Crystals of space group Pmm2, calculated density of states near the Fermi level and Fermi velocity

We calculated density of states near the Fermi level and Fermi velocity for 8 crystals of space group Pmm2 with PBEsol, using Quantum ESPRESSO 7.5. The table gives the results. Before the calculations, each structure was relaxed with PBE. Mean atomic masses follow from the chemical formulas and are not results of the calculations.

| crystal | mean atomic mass (u) | DOS within 0.2 eV of the Fermi level (states/eV per atom) | mean Fermi velocity (×10⁵ m/s) |
|---|---|---|---|
| HfSiSnC | 84.3 | 0.719 | 3.2 |
| AgIrW2 | 166.9 | 0.683 | 3.9 |
| SnGeSiC | 57.9 | 0.290 | 8.0 |
| Co2NiRh | 69.9 | 1.001 | 2.7 |
| Ni2SiGe | 54.5 | 0.321 | 5.7 |
| WMoN2 | 77.0 | 0.528 | 5.4 |
| Al2CoNi | 42.9 | 0.621 | 3.1 |
| PtIrW2 | 188.7 | 0.497 | 5.1 |

The Fermi velocity ranges from 2.7 ×10⁵ m/s for Co2NiRh to 8.0 ×10⁵ m/s for SnGeSiC. The Fermi velocity and the density of states near the Fermi level largely run against each other: a higher Fermi velocity usually comes with a lower density of states near the Fermi level.

Against this tendency, HfSiSnC has a higher Fermi velocity than Al2CoNi (3.2 ×10⁵ m/s against 3.1 ×10⁵ m/s) and still a higher density of states near the Fermi level (0.719 states/eV per atom against 0.621 states/eV per atom). Separating the 3 crystals that contain silicon gives a mean Fermi velocity of 5.6 ×10⁵ m/s for them and 4.0 ×10⁵ m/s for the rest.